Calculated minimum direct gap and effective electron mass of crystals that contain oxygen

This table contains minimum direct gap and effective electron mass of 12 crystals that contain oxygen, computed at the PBE level with CP2K. The geometries used here were obtained from an earlier relaxation with LDA.

```
crystal,minimum direct gap (eV),electron mass (mₑ)
TiZnWO6 (Cm),2.7,1.5
LaInO3 (P3m1),1.8,0.3
LuYAl2O6 (I-42m),3.8,0.7
LaYO3 (P3m1),4.5,0.9
Zr2TiGeO8 (Pmm2),2.2,0.6
BaSrZrPbO6 (Pmmm),2.2,0.3
Sr2NbAlO6 (P4/mmm),1.2,0.4
MgZn2CdO4 (P4mm),2.1,0.2
TaNO (P2_1/c),2.2,0.8
Na2TaNbO6 (P4/mmm),2.1,0.4
Na2TaNbO6 (R3),2.8,0.6
LiBiO3 (R-3c),0.8,0.5
```

Where the minimum direct gap is larger, the effective electron mass is usually larger too. An exception is seen for BaSrZrPbO6 and LiBiO3: BaSrZrPbO6 has the larger minimum direct gap of the two (2.2 eV against 0.8 eV), yet its effective electron mass is smaller (0.3 mₑ against 0.5 mₑ).